**Computed outward shift of the neighbours and density of states near the Fermi level of antimony vacancies in crystals that contain antimony**

The following table holds the outward shift of the neighbours and density of states near the Fermi level of 9 antimony vacancies in crystals that contain antimony. All values come from calculations with PBE in the unnamed code.

| crystal | crystal structure | defect | mean outward shift of neighbours (Å) | DOS within 0.4 eV of the Fermi level (states/eV per atom) |
|---|---|---|---|---|
| AlIn5Sb4N2 | Pm | Sb vacancy (site 1 of 4), cell of 23 atoms | −0.26 | 0.28 |
| Sb | R-3m | Sb vacancy, cell of 31 atoms | −0.11 | 0.33 |
| InSb | Cmcm | Sb vacancy (next to 6 In), cell of 23 atoms | −0.07 | 0.44 |
| Hf6NiSb2 | P-62m | Sb vacancy, cell of 26 atoms | −0.05 | 0.83 |
| PtSb2 | Pa-3 | Sb vacancy, cell of 23 atoms | −0.03 | 0.31 |
| La5Sb3 | P6_3/mcm | Sb vacancy, cell of 31 atoms | 0.03 | 1.15 |
| GaIn2SbAs2 | P-3m1 | Sb vacancy, −0.8% biaxial strain in the (0001) plane, cell of 23 atoms | 0.07 | 0.44 |
| CrSb2 | I4/mcm | Sb vacancy, cell of 23 atoms | 0.11 | 0.74 |
| AlBSb2 | R3m | Sb vacancy (next to 1 Al and 3 B), cell of 27 atoms | 0.24 | 0.22 |

For these crystals, knowing the outward shift of the neighbours tells us little about the density of states near the Fermi level. The density of states near the Fermi level spans from 0.22 states/eV per atom for the Sb vacancy in AlBSb2 to 1.15 states/eV per atom for the Sb vacancy in La5Sb3.